### Density of states near the Fermi level, density and volume per atom of crystals that contain molybdenum

For each of 8 crystals that contain molybdenum, density of states near the Fermi level, density and volume per atom are given. These were obtained with PW91, run in Quantum ESPRESSO 7.5.

| crystal | structure | DOS within 0.2 eV of the Fermi level (states/eV per atom) | density (g/cm³) | volume per atom (Å³) |
|---|---|---|---|---|
| TaNbMo | P3m1 | 0.95 | 11.864 | 17.252 |
| HfMoN | P3m1 | 0.32 | 11.529 | 13.849 |
| TaWMo | P3m1 | 0.48 | 15.379 | 16.583 |
| ZrMoC2 | P-6m2 | 0.19 | 7.634 | 11.485 |
| MoSi2 | I4/mmm | 0.08 | 6.158 | 13.673 |
| TaW2Mo | P4/mmm | 0.39 | 16.262 | 16.455 |
| TiMoSi2 | Pmmm | 0.55 | 5.725 | 14.501 |
| TaVMo | P3m1 | 1.08 | 11.479 | 15.808 |

Where the volume per atom is larger, the density of states near the Fermi level is usually higher as well. The trend is not followed by TaWMo and TaVMo. The volume per atom of TaWMo is larger (16.583 Å³, against 15.808 Å³ for TaVMo), while the density of states near the Fermi level of TaWMo, at 0.48 states/eV per atom, is lower than the 1.08 states/eV per atom of TaVMo. Another exception is given by TaW2Mo and TiMoSi2. The volume per atom of TaW2Mo is larger, at 16.455 Å³ against 14.501 Å³, but its density of states near the Fermi level of 0.39 states/eV per atom is lower than that of TiMoSi2, which is 0.55 states/eV per atom.